Unnamed-code calculations with PBEsol gave the maximum zone-centre phonon frequency without LO shift, volume per atom, density of states near the Fermi level and density of the 20 crystals that contain vanadium tabulated below.

| crystal | max. phonon at Γ, no LO shift (cm⁻¹) | volume per atom (Å³) | DOS within 0.2 eV of the Fermi level (states/eV per atom) | density (g/cm³) |
|---|---|---|---|---|
| VB (Cmcm) | 799.7 | 8.9 | 0.3 | 5.8 |
| VMoC2 (R-3m) | 713.4 | 9.5 | 0.6 | 7.5 |
| HfTi2VN4 (Pmm2) | 732.4 | 9.6 | 0.5 | 8.2 |
| TaNbVN3 (Amm2) | 635.4 | 9.9 | 0.1 | 10.2 |
| TaNbVC3 (I4mm) | 750.7 | 10.4 | 0.4 | 9.6 |
| VW3N4 (P3m1) | 747.7 | 11.3 | 0.7 | 12.1 |
| V7Fe (I4/mmm) | 310.0 | 12.4 | 1.1 | 6.9 |
| Ti3VAl2N2 (P3m1) | 627.9 | 12.5 | 0.5 | 4.6 |
| VNiPt (Pmmm) | 284.1 | 12.7 | 0.8 | 13.3 |
| VSi3 (I4/mmm) | 341.7 | 12.7 | 0.8 | 4.4 |
| VSi2 (Cmcm) | 454.0 | 12.7 | 0.6 | 4.7 |
| V6Mo (R-3) | 259.7 | 13.3 | 1.4 | 7.2 |
| V3MoSi2 (Fmm2) | 514.8 | 13.3 | 1.1 | 6.4 |
| V3W (Fm-3m) | 287.2 | 13.6 | 1.4 | 10.3 |
| V2Al (I4/mmm) | 353.8 | 13.8 | 0.9 | 5.2 |
| Ti2VWSi4 (Pmm2) | 434.6 | 14.1 | 0.6 | 6.5 |
| V3W5 (Im-3m) | 301.0 | 14.6 | 0.5 | 15.2 |
| V3Pb (Pm-3n) | 240.8 | 15.2 | 1.5 | 9.8 |
| ScVMo2 (P2/m) | 298.1 | 15.7 | 1.0 | 7.6 |
| TiVGe2 (P4/mmm) | 327.6 | 16.0 | 0.8 | 6.3 |

Where the maximum zone-centre phonon frequency without LO shift is higher, the density of states near the Fermi level is mostly lower. The tendency fails for V3MoSi2 compared with V3W5: maximum zone-centre phonon frequency without LO shift 514.8 cm⁻¹ against 301.0 cm⁻¹, yet density of states near the Fermi level 1.1 states/eV per atom against 0.5 states/eV per atom, so its density of states near the Fermi level is higher despite its higher maximum zone-centre phonon frequency without LO shift. VW3N4 is also an exception: its maximum zone-centre phonon frequency without LO shift is higher than that of Ti3VAl2N2 (747.7 cm⁻¹ against 627.9 cm⁻¹), yet its density of states near the Fermi level, 0.7 states/eV per atom, is higher than the 0.5 states/eV per atom of Ti3VAl2N2. Of these crystals, VB has the highest maximum zone-centre phonon frequency without LO shift, at 799.7 cm⁻¹, and V3Pb the lowest maximum zone-centre phonon frequency without LO shift, at 240.8 cm⁻¹.